Calculated maximum atomic spin moment, density of states near the Fermi level and Fermi velocity for crystals that contain rhodium

Below are maximum atomic spin moment, density of states near the Fermi level and Fermi velocity of 10 crystals that contain rhodium. All values were calculated with r2SCAN in VASP. Before these runs, each structure was relaxed with PBE.

```
crystal             max. spin moment of an atom (μB)  DOS within 0.2 eV of the Fermi level (states/eV per atom)  mean Fermi velocity (×10⁵ m/s)
CoRhRu (Imm2)                                   1.83                                                      1.188                            3.26
Ni2Rh (CdI2 type)                               0.88                                                      1.053                            3.68
CoRh (R-3m)                                     2.15                                                      1.045                            4.19
Co3Rh (Cmmm)                                    2.02                                                      0.833                            3.77
CoRh (WC type)                                  2.13                                                      0.817                            4.47
Co3Rh (Cu3Au type)                              2.06                                                      0.777                            4.11
CuRh (CsCl type)                                1.01                                                      0.758                            4.46
Co2AgRh (P3m1)                                  2.05                                                      0.713                            4.00
CoRh (CsCl type)                                2.28                                                      0.661                            5.24
MnCd2Rh (Heusler)                               4.11                                                      0.589                            5.70
```

Of all entries, MnCd2Rh has the largest maximum atomic spin moment, 4.11 μB, and Ni2Rh the smallest maximum atomic spin moment, 0.88 μB. On the whole, Fermi velocity follows maximum atomic spin moment: the larger the maximum atomic spin moment, the higher the Fermi velocity, with exceptions. Co2AgRh and CuRh go against this: Co2AgRh has the larger maximum atomic spin moment (2.05 μB against 1.01 μB) but the lower Fermi velocity (4.00 ×10⁵ m/s against 4.46 ×10⁵ m/s).